### Density and volume per atom across crystals that contain gold

Take 9 crystals that contain gold. Their density and volume per atom were worked out with WC in GPAW, and that is what the table shows. Keep in mind that the mean atomic mass is fixed by the formula and isn't calculated.

```
crystal         structure  mean atomic mass (u)  density (g/cm³)  volume per atom (Å³)
Au2Pb         cubic Laves                   200           15.625                  21.3
Hf2Au              I4/mmm                   185           15.340                  20.0
AuPd3          Cu3Au type                   129           13.946                  15.4
AuSn               P4/mmm                   158           12.289                  21.3
LuAuSn       half-Heusler                   164           11.503                  23.6
AuSn             P6_3/mmc                   158            9.715                  27.0
CsAu3S2             P-3m1                   131            7.599                  28.7
CdAgAuSiSe4           I-4                    95            6.320                  25.0
In2AgAuS4             I-4                    83            5.775                  23.8
```

The mean atomic mass and the density go the same way on the whole, in that the higher the one, the higher the other, as a rule rather than without fail. Compare AuSn (P6_3/mmc) with AuPd3. The mean atomic mass is higher for AuSn (P6_3/mmc) (158 u against 129 u), but the density of AuSn (P6_3/mmc) is lower (9.715 g/cm³ against 13.946 g/cm³). What makes AuSn (P6_3/mmc) less dense than AuPd3, despite its heavier atoms, is how much space each atom takes, which is 27.0 Å³ as opposed to 15.4 Å³. With mean atomic masses of 129 u and 131 u, AuPd3 and CsAu3S2 are practically level, while their densities, 13.946 g/cm³ and 7.599 g/cm³, differ clearly. Au2Pb comes out with the highest density in the table, 15.625 g/cm³, while In2AgAuS4 has the lowest, 5.775 g/cm³.